### Results for point defects in crystals that contain carbon, defect formation energy and maximum shift of a host atom

Below, the defect formation energy and maximum shift of a host atom of 7 point defects in crystals that contain carbon are shown. These values were obtained from PET-MAD-S 1.6 calculations in UPET 0.3.1.

```
crystal   crystal structure                                                                                defect  defect formation energy (eV)  max. shift of a host atom (Å)
Si4GeC3               P-4m2                                                      F interstitial, cell of 33 atoms                        −1.195                           1.58
Si2Ge3C                  Cm                                            Si vacancy (next to 1 C), cell of 35 atoms                         2.220                           0.44
WSiC2                  P3m1                                             W vacancy (site 2 of 3), cell of 47 atoms                         2.671                           0.11
Si5C3                  P3m1                                      Si-on-C antisite (site 2 of 3), cell of 32 atoms                         3.007                           0.62
HfTi2CN2               P3m1  Ti vacancy (next to 6 N), +2.4% biaxial strain in the (0001) plane, cell of 23 atoms                         4.241                           0.11
Ti2CN                  R-3m                                            Ti vacancy (next to 6 N), cell of 31 atoms                         4.513                           0.09
ZrNbCN                 P3m1                                                          Zr vacancy, cell of 35 atoms                         4.802                           0.11
```

The maximum shift of a host atom ranges from 0.09 Å for the Ti vacancy in Ti2CN to 1.58 Å for the F interstitial in Si4GeC3. A tendency is seen between defect formation energy and maximum shift of a host atom. Where the defect formation energy is higher, the maximum shift of a host atom is mostly smaller. The Si-on-C antisite in Si5C3 is an exception. Its defect formation energy is higher than that of the Si vacancy in Si2Ge3C (3.007 eV against 2.220 eV). Yet its maximum shift of a host atom, 0.62 Å, is larger than that of the Si vacancy in Si2Ge3C, 0.44 Å. The defect energies are for neutral defects, with atoms exchanged with the pure elements.